Below are 10 crystals of space group R3m that contain phosphorus with their elastic constant C13, formation energy, elastic constant C11 and elastic constant C12. The values come from calculations with PET-OMAD-S, run in UPET. Some of these crystals exist only on paper. Calculations of this kind do not show which ones can be made.

| crystal | C13 (GPa) | formation energy (eV/atom) | C11 (GPa) | C12 (GPa) |
|---|---|---|---|---|
| AlBPN | 65 | -0.8120 | 337.9 | 86.43 |
| B5SbAs2P2 | 54 | -0.0370 | 281.7 | 67.51 |
| Al5In2P7 | 44 | -0.4441 | 133.1 | 52.44 |
| Al4As3P | 38 | -0.4603 | 128.5 | 46.31 |
| Ga7As5P2 | 33 | -0.3310 | 127.1 | 41.60 |
| Al5As2PN2 | 62 | -0.5105 | 123.9 | 72.12 |
| InAuP2 | 66 | 0.0747 | 108.8 | 70.62 |
| In2AsP | 33 | -0.1944 | 102.9 | 40.74 |
| Ga4Sb2AsP | 31 | -0.1900 | 100.8 | 36.82 |
| CdSnBiP | 19 | 0.0272 | 77.3 | 37.16 |

The elastic constant C12 and the elastic constant C13 tend to rise together. A higher elastic constant C12 mostly goes with a higher elastic constant C13. AlBPN is an exception. Its elastic constant C12 is higher than that of InAuP2 (86.43 GPa against 70.62 GPa). But its elastic constant C13 is lower: 65 GPa against 66 GPa. The largest value of the elastic constant C13 is 66 GPa, for InAuP2. The smallest is 19 GPa, for CdSnBiP.